### Point defects in crystals that contain molybdenum compared by distance to the site's neighbours and change in volume per atom

Using LAMMPS and the EAM method, we computed the distance to the site's neighbours and change in volume per atom for 11 point defects in crystals that contain molybdenum, and the table gathers them in one place.

```
crystal  crystal structure                      defect  mean distance to neighbours (Å)  change in volume (%)
Mo                     bcc                    6.25% Pb                             2.86                 4.964
Ti2Mo5                Fmmm                      20% Ta                             2.80                 2.010
Ta3WMo2               Amm2                    12.5% Ag                             3.00                 0.772
TaW5Mo2                 Pm  Fe-doped, cell of 32 atoms                             2.70                -0.667
PtMo3                Pm-3n  Cu-doped, cell of 32 atoms                             2.80                -0.495
W3Mo                  Cmmm                    16.7% Zr                             2.83                 3.526
TaMo                  Cmmm                    12.5% Fe                             2.73                -1.634
TaMo4                 I4/m  Zr-doped, cell of 25 atoms                             2.78                 0.570
WMo4                  C2/m                    6.25% Ta                             2.74                 0.563
WMo2                  C2/m                    4.17% Pb                             2.83                 2.273
W2Mo5                 C2/m  Ta-doped, cell of 28 atoms                             2.74                 0.415
```

The distance to the site's neighbours ranges from 2.70 Å for Fe-doped TaW5Mo2 up to 3.00 Å for Ta3WMo2 with 12.5% Ag. Crystals with a larger change in volume per atom tend to have a larger distance to the site's neighbours as well. One exception is W3Mo with 16.7% Zr. Its change in volume per atom of 3.526 % is larger than the 0.772 % of Ta3WMo2 with 12.5% Ag, but its distance to the site's neighbours, at 2.83 Å, is smaller than that of Ta3WMo2 with 12.5% Ag, at 3.00 Å. A further exception appears with WMo4 with 6.25% Ta and Cu-doped PtMo3. The change in volume per atom of WMo4 with 6.25% Ta is larger, at 0.563 % compared with -0.495 % for Cu-doped PtMo3, but its distance to the site's neighbours, 2.74 Å, is smaller than that of Cu-doped PtMo3, which is 2.80 Å.